# Calculated maximum gap near the Fermi level and change in volume per atom of point defects in crystals that contain gallium

Here are 14 point defects in crystals that contain gallium with their maximum gap near the Fermi level and change in volume per atom. Every value was computed with PBEsol, and the runs were done in the unnamed plane-wave code.

```
crystal     crystal structure                                                             defect  max. gap near the Fermi level (eV)  change in volume (%)
GaN                  wurtzite                                                           12.5% Au                               0.784                 3.475
Y2ScGaN4                  R3m                                         Ba-doped, cell of 32 atoms                               0.549                 3.071
GaP               zinc blende                                                             25% Na                               0.632                 2.951
GaCuS2                  I-42d                                                             10% Hg                               0.739                 1.303
Al2Ga3As5                 R3m                                         Sb-doped, cell of 40 atoms                               0.680                 1.231
Al2GaInN4               P-42m  Ge-doped, +1% biaxial strain in the (001) plane, cell of 32 atoms                               1.764                 0.518
YAlGaInO6                  R3                                         Sn-doped, cell of 40 atoms                               2.020                 0.335
AlGa4InAs6                 Cm                                         Ge-doped, cell of 36 atoms                               0.329                 0.127
Ga4CdO7                  C2/c                                         Si-doped, cell of 24 atoms                               2.050                -0.158
Ga2AsP                     Pm                                         Si-doped, cell of 24 atoms                               0.753                -0.314
LaGaO3                   R-3c                                         Al-doped, cell of 40 atoms                               3.953                -0.966
GaAgTe2                 I-42d                                                           6.25% As                               0.242                -1.577
Al4GaSb5                 Imm2                                          S-doped, cell of 30 atoms                               0.555                -1.750
GaIn3P4                    Cm                                         Zn-doped, cell of 32 atoms                               0.716                -1.804
```

Among these crystals, Al-doped LaGaO3 has the largest maximum gap near the Fermi level, at 3.953 eV, while GaAgTe2 with 6.25% As has the smallest maximum gap near the Fermi level, at 0.242 eV. Across this set, knowing the maximum gap near the Fermi level of a crystal says little about its change in volume per atom.